## Bulk modulus, density and longitudinal speed of sound of crystals that contain nitrogen

Listed below are 11 crystals that contain nitrogen together with their bulk modulus, density and longitudinal speed of sound, each obtained from a PET-OMat-S calculation in UPET.

```
crystal     structure  bulk modulus (GPa)  density (g/cm³)  longitudinal speed of sound (km/s)
ZrHfN              Pm                 182            9.921                                 5.7
ZrTiNbN3         P3m1                 265            6.950                                 7.9
TaNbCr2N2        P4mm                 295            9.953                                 7.0
Zr3Hf2NbN6       P3m1                 247            9.495                                 6.8
ZrNb3N4          R-3m                 265            7.824                                 7.0
CrMo3N4          P2/m                 326            8.525                                 8.4
Mg4MoN4         P-43m                 129            3.582                                 8.1
ZrHfN2           Fdd2                 237           10.355                                 6.4
Zr3Ti4N7         Immm                 249            6.197                                 8.3
YSc2AlN4         C2/m                 183            4.641                                 8.6
HfNbCrN3         P3m1                 229            9.624                                 6.2
```

The highest density in the table belongs to ZrHfN2 (10.355 g/cm³). The lowest density belongs to Mg4MoN4 (3.582 g/cm³). On balance, a higher density goes with a lower longitudinal speed of sound in this set. One departure from the trend involves TaNbCr2N2 and HfNbCrN3. The density is 9.953 g/cm³ for TaNbCr2N2 and 9.624 g/cm³ for HfNbCrN3, whereas the longitudinal speed of sound is 7.0 km/s and 6.2 km/s respectively, so the longitudinal speed of sound of TaNbCr2N2 is higher despite its higher density. The comparison of CrMo3N4 with ZrTiNbN3 gives a further counter-example. The density of CrMo3N4 is higher (8.525 g/cm³ versus 6.950 g/cm³), yet its longitudinal speed of sound is higher, at 8.4 km/s as opposed to 7.9 km/s. Splitting the table, the 4 entries that contain hafnium average 9.849 g/cm³ in density, compared with 6.810 g/cm³ for the others.